**Outward shift of the neighbours and maximum shift of a host atom for beryllium vacancies: calculated values**

The table below gives the outward shift of the neighbours and maximum shift of a host atom of 6 beryllium vacancies, as calculated with PET-OMAD-S in UPET.

| crystal | crystal structure | defect | mean outward shift of neighbours (Å) | max. shift of a host atom (Å) |
|---|---|---|---|---|
| Be2B | antifluorite | Be vacancy, cell of 47 atoms | -0.04 | 0.042 |
| TiBe12 | I4/mmm | Be vacancy (10-fold site), cell of 25 atoms | -0.01 | 0.065 |
| Be4AlCu | Imm2 | Be vacancy (12-fold site), −4.5% biaxial strain in the (110) plane, cell of 35 atoms | -0.02 | 0.070 |
| ZrHfBe10 | P6/mmm | Be vacancy (site 3 of 3), cell of 35 atoms | 0.03 | 0.075 |
| Ta2Be | I4/mcm | Be vacancy, cell of 23 atoms | 0.00 | 0.143 |
| TiBeTeC | R3m | Be vacancy, cell of 27 atoms | 0.33 | 2.222 |

A tendency can be seen for the maximum shift of a host atom to be larger where the outward shift of the neighbours is larger. Against this tendency, the Be vacancy in TiBe12 has a larger outward shift of the neighbours than the Be vacancy in Be4AlCu (-0.01 Å against -0.02 Å) and still a smaller maximum shift of a host atom (0.065 Å against 0.070 Å). Of all crystals listed, the Be vacancy in TiBeTeC has the largest maximum shift of a host atom, at 2.222 Å, and the Be vacancy in Be2B the smallest, at 0.042 Å.